# Surface energy and mean nearest-neighbour distance of films that contain sulfur

The following table holds calculated surface energy and mean nearest-neighbour distance for 7 films that contain sulfur. We run all calculations with PET-MAD-S 1.6+D3(BJ) in UPET.

| crystal | crystal structure | film | surface energy (J/m²) | mean nearest-neighbour distance (Å) |
|---|---|---|---|---|
| InAgS2(010) | Pna2_1 | 12.3 Å | 0.526 | 2.4566 |
| Al2SeS(100) | Pmn2_1 | 9.4 Å | 0.795 | 2.2930 |
| ZnGaPS(11-20) | R3m | 7.6 Å | 0.873 | 2.2953 |
| ZnS(11-20) | wurtzite | 7.6 Å | 0.652 | 2.2650 |
| Zn3Se2S(11-20) | P3m1 | 6.0 Å | 0.638 | 2.3316 |
| Cd3Hg2SeS4(100) | I-4m2 | 4.2 Å | 0.408 | 2.4743 |
| AlCuS2(110) | I-42d | 9.4 Å | 0.783 | 2.2205 |

Crystals with a higher surface energy mostly have a smaller mean nearest-neighbour distance. Compare ZnGaPS(11-20) with ZnS(11-20): ZnGaPS(11-20) has the higher surface energy, 0.873 J/m² against 0.652 J/m², while its mean nearest-neighbour distance of 2.2953 Å is larger than the 2.2650 Å of ZnS(11-20).